### Films that contain chromium: maximum atomic spin moment and work function

The data set covers 9 films that contain chromium. For each of them it gives the maximum atomic spin moment and work function, calculated with PBEsol using Quantum ESPRESSO.

| crystal | crystal structure | film | max. spin moment of an atom (μB) | work function (eV) |
|---|---|---|---|---|
| Zr4CrN5(010) | Immm | 4.5 Å | 2.049 | 2.74 |
| CrMo3C2N2(11-20) | P-3m1 | 4.2 Å | 0.424 | 4.17 |
| CrFe4(100) | C2/m | 17.2 Å | 2.466 | 4.22 |
| TiCrSe2(11-20) | P-3m1 | 3.6 Å | 3.170 | 4.33 |
| CrSe(11-20) | NiAs type | 5.5 Å | 3.035 | 4.40 |
| Mn3CrTe4(10-10) | P-3m1 | 10.7 Å | 3.805 | 4.60 |
| Nb5Mn3Cr2(010) | – | 11 Å, Cr at the surface | 1.599 | 4.67 |
| CrFe2(001) | Fmmm | 17.8 Å | 2.089 | 4.87 |
| CrB2(11-20) | P6/mmm | 5.9 Å | 0.570 | 5.62 |

At the top end of the work function range stands CrB2(11-20) with 5.62 eV. The bottom end is Zr4CrN5(010) with 2.74 eV. As far as this table goes, work function does not follow maximum atomic spin moment in any clear way. With maximum atomic spin moment values of 2.049 μB and 2.089 μB, Zr4CrN5(010) and CrFe2(001) are almost alike in this respect. Their work function, however, differs clearly, at 2.74 eV and 4.87 eV.